# Log entry: mean nearest-neighbour distance and band gap of sheets that contain tungsten

Below are the mean nearest-neighbour distance and band gap for 9 sheets that contain tungsten. I computed every value with r2SCAN+rVV10 in VASP.

| crystal | form | mean nearest-neighbour distance (Å) | band gap (eV) |
|---|---|---|---|
| WTe2 | 4 layers | 2.726 | 1.06 |
| WMoSeS3 | single layer | 2.421 | 1.82 |
| WTeS | single layer | 2.525 | 1.35 |
| WTeSe | single layer | 2.610 | 0.00 |
| WSeS | 3 layers | 2.453 | 0.45 |
| ReWSeS3 | single layer | 2.407 | 0.00 |
| WS2 | parallel, S over S | 2.408 | 1.75 |
| WSnSeS3 | single layer | 2.465 | 0.00 |
| TiWSeS3 | single layer | 2.424 | 0.00 |

Taking only the 6 crystals that contain selenium, I get a mean band gap of 0.38 eV. The others give 1.39 eV. Sorting by the band gap does not bring the mean nearest-neighbour distance into any recognisable order.